Table: maximum shift of a host atom, defect formation energy and density of states near the Fermi level of point defects in crystals that contain hafnium

The 7 point defects in crystals that contain hafnium in the following table were each treated with PBE in VASP, and the table shows the calculated maximum shift of a host atom, defect formation energy and density of states near the Fermi level.

```
crystal     crystal structure                                             defect  max. shift of a host atom (Å)  defect formation energy (eV)  DOS within 0.4 eV of the Fermi level (states/eV per atom)
Hf3N2                    R-3m                   C interstitial, cell of 36 atoms                          0.093                         −1.32                                                      0.318
Hf4TiCN4                  R3m    C-on-N antisite (site 3 of 4), cell of 30 atoms                          0.023                          1.16                                                      0.276
ZrHfC2                   R-3m                        C vacancy, cell of 27 atoms                          0.089                          1.22                                                      0.195
Zr2HfTiSi8                 Cm  Ti-on-Si antisite (site 3 of 6), cell of 24 atoms                          0.172                          1.32                                                      0.407
BaHfFe2Si2               P4mm                       Fe vacancy, cell of 23 atoms                          0.321                          1.41                                                      0.789
HfSi                     Pnma                       Hf vacancy, cell of 31 atoms                          0.112                          3.45                                                      0.367
ZrHfN2                  P-6m2                       Zr vacancy, cell of 35 atoms                          0.097                          3.75                                                      0.263
```

At the top of the range for maximum shift of a host atom is the Fe vacancy in BaHfFe2Si2, with 0.321 Å. At the bottom is the C-on-N antisite in Hf4TiCN4, with 0.023 Å. The density of states near the Fermi level and the maximum shift of a host atom broadly move together. A crystal with a higher density of states near the Fermi level will usually have a larger maximum shift of a host atom, though not always. Compare the C interstitial in Hf3N2 with the Zr vacancy in ZrHfN2: the C interstitial in Hf3N2 has the higher density of states near the Fermi level (0.318 states/eV per atom against 0.263 states/eV per atom) but the smaller maximum shift of a host atom (0.093 Å against 0.097 Å). Of the crystals in the table, 3 contain silicon. Their mean maximum shift of a host atom is 0.202 Å, whereas that of the rest is 0.075 Å.

The defects considered here carry no charge. Their energies are given for atoms exchanged with the pure elements.